## A look at elastic constant C12 and density across crystals of space group F-43m

So what's in the table: 11 crystals of space group F-43m, with elastic constant C12 and density for each, worked out using r2SCAN in the unnamed plane-wave code.

| crystal | C12 (GPa) | density (g/cm³) |
|---|---|---|
| TiAlWMo | 195.3 | 9.5 |
| ReTeS | 53.2 | 8.8 |
| LiAlCo4Se8 | 62.1 | 5.7 |
| Li2InPt | 74.3 | 8.5 |
| NbMnAlCo | 129.1 | 7.5 |
| TiAlCuW | 140.6 | 9.1 |
| TiMnRhGe | 145.2 | 8.8 |
| TiTaAlW | 165.8 | 11.2 |
| TiAlRuW | 185.4 | 10.0 |
| LiInCo4Se8 | 61.8 | 6.0 |
| AlNiAg2 | 135.1 | 8.5 |

The range of elastic constant C12 runs from 53.2 GPa for ReTeS up to 195.3 GPa for TiAlWMo. There's a general trend here: the higher the elastic constant C12, the higher the density, more or less. It doesn't hold for NbMnAlCo compared with ReTeS. Its elastic constant C12 is higher (129.1 GPa against 53.2 GPa), yet its density, at 7.5 g/cm³, is lower than that of ReTeS, at 8.8 g/cm³. There's a further exception with TiTaAlW and TiAlWMo. The elastic constant C12 of TiAlWMo (195.3 GPa) is higher than that of TiTaAlW (165.8 GPa), and yet the density of TiAlWMo, 9.5 g/cm³, is lower than that of TiTaAlW, 11.2 g/cm³. The 5 crystals that contain titanium have a mean elastic constant C12 of 166.5 GPa, the rest 85.9 GPa.